Calculated density, formation energy and volume per atom for crystals that contain germanium

We calculated the density, formation energy and volume per atom of 9 crystals that contain germanium with PBEsol, using GPAW 26.7.0. The results are collected in the table.

```
crystal            structure  density (g/cm³)  formation energy (eV/atom)  volume per atom (Å³)
Ge7SnPb4                P3m1              6.9                      0.2511                29.307
SiGe6Sn                   Pm              5.1                      0.0544                23.846
Hf3Ge2SnC2              Pmm2              8.3                      0.1583                20.542
TiTaSiGe                Pmmm              8.8                     −0.3890                15.513
Ir7Si2Ge2               P3m1             15.6                     −0.1292                14.938
CoRuSi2Ge2              R-3m              6.9                     −0.2674                14.565
BaGeO3                P6_3mc              6.0                     −2.2729                14.180
NiPtGe                Pmn2_1             13.0                     −0.3304                13.879
TiGeO3      cubic perovskite              4.9                     −2.0501                11.339
```

On the whole, the formation energy tended to be higher where the volume per atom was larger. An exception to this was found in TiTaSiGe compared with CoRuSi2Ge2: 15.513 Å³ against 14.565 Å³ for the volume per atom, which is larger for TiTaSiGe, but −0.3890 eV/atom against −0.2674 eV/atom for the formation energy, which is lower for TiTaSiGe. Ge7SnPb4 came out with the largest volume per atom, 29.307 Å³, while TiGeO3 had the smallest volume per atom, 11.339 Å³.